We calculate the band gaps of 13 crystals of space group I-4. We use r2SCAN and run the calculations in VASP. The table below shows the results. PBEsol provides the relaxed structures. The calculations here start from them. The column of mean atomic mass needs no calculation. The formula determines it.

```
crystal      mean atomic mass (u)  band gap (eV)
Zr2HfSnSe8                     93          0.671
Li2AlInTe4                     83          2.135
ZrZnCuAgSe4                    80          1.101
BaZrHfPbO6                     71          3.864
SrZrHfPbO6                     66          3.937
CaZrHfPbO6                     61          3.873
BaSrTiSnO6                     49          3.472
Al5As4P                        47          1.811
ZrHfGe2O8                      45          4.723
Zr2HfTiO8                      45          3.797
LiPbBO4                        41          1.763
Zr2SiGeO8                      34          4.705
LiFePO4                        23          1.065
```

Compare the band gap with the mean atomic mass. No clear trend links them in this set.